### Table of defect formation energy and density of states near the Fermi level for point defects in crystals that contain copper

We calculated the defect formation energy and density of states near the Fermi level of 15 point defects in crystals that contain copper with PBE, using the unnamed code, and list them in the following table.

<table>
<tr><th>crystal</th><th>crystal structure</th><th>defect</th><th>defect formation energy (eV)</th><th>DOS within 0.4 eV of the Fermi level (states/eV per atom)</th></tr>
<tr><td>La2CuO4</td><td>Cmce</td><td>O vacancy (5-fold site), cell of 27 atoms</td><td>4.05</td><td>0.11</td></tr>
<tr><td>Ca3ZnCu2O6</td><td>P2/m</td><td>Zn-on-Cu antisite, cell of 24 atoms</td><td>-0.75</td><td>0.13</td></tr>
<tr><td>Sr2CuO3</td><td>Immm</td><td>Sr interstitial, cell of 31 atoms</td><td>2.72</td><td>0.18</td></tr>
<tr><td>AlCu</td><td>C2/m</td><td>Al-on-Cu antisite (site 1 of 3), cell of 30 atoms</td><td>0.52</td><td>0.23</td></tr>
<tr><td>Al3NiCu2</td><td>P2/m</td><td>Al vacancy (next to 6 Cu and 2 Ni), cell of 23 atoms</td><td>0.96</td><td>0.27</td></tr>
<tr><td>CaLaCu4Ge4</td><td>C2/m</td><td>La interstitial, cell of 31 atoms</td><td>1.71</td><td>0.29</td></tr>
<tr><td>CuAu6</td><td>R-3m</td><td>Au interstitial, cell of 29 atoms</td><td>2.19</td><td>0.29</td></tr>
<tr><td>Al4Cu3</td><td>C2/m</td><td>B interstitial, cell of 36 atoms</td><td>0.76</td><td>0.32</td></tr>
<tr><td>Al4CuIr</td><td>R-3m</td><td>Cu vacancy, cell of 23 atoms</td><td>1.34</td><td>0.37</td></tr>
<tr><td>CuAuSnBi</td><td>P3m1</td><td>Sn-on-Cu antisite, cell of 36 atoms</td><td>0.75</td><td>0.39</td></tr>
<tr><td>CaCu5</td><td>P6/mmm</td><td>Cu interstitial, cell of 37 atoms</td><td>1.13</td><td>0.40</td></tr>
<tr><td>SrCaCu10</td><td>P6/mmm</td><td>Ca-on-Cu antisite (site 1 of 3), cell of 36 atoms</td><td>1.53</td><td>0.41</td></tr>
<tr><td>Ba2YCu3O8</td><td>P4/mmm</td><td>Cu vacancy (6-fold site), cell of 27 atoms</td><td>4.04</td><td>0.70</td></tr>
<tr><td>Zr5CuSn3</td><td>P6_3/mcm</td><td>Cu interstitial, cell of 37 atoms</td><td>2.05</td><td>0.71</td></tr>
<tr><td>CuAg2Mo2</td><td>I4mm</td><td>Ag-on-Cu antisite, cell of 25 atoms</td><td>0.51</td><td>0.75</td></tr>
</table>

The values of defect formation energy scatter without a clear dependence on density of states near the Fermi level. Of all entries, the O vacancy in La2CuO4 has the highest defect formation energy, at 4.05 eV, and the Zn-on-Cu antisite in Ca3ZnCu2O6 the lowest defect formation energy, at -0.75 eV. For the Cu vacancy in Ba2YCu3O8 and the Cu interstitial in Zr5CuSn3, the density of states near the Fermi level is almost the same, 0.70 states/eV per atom and 0.71 states/eV per atom, whereas the defect formation energy is clearly different, 4.04 eV and 2.05 eV. Grouping the crystals by whether they contain oxygen gives a mean defect formation energy of 2.52 eV for the 4 that do and 1.22 eV for the others.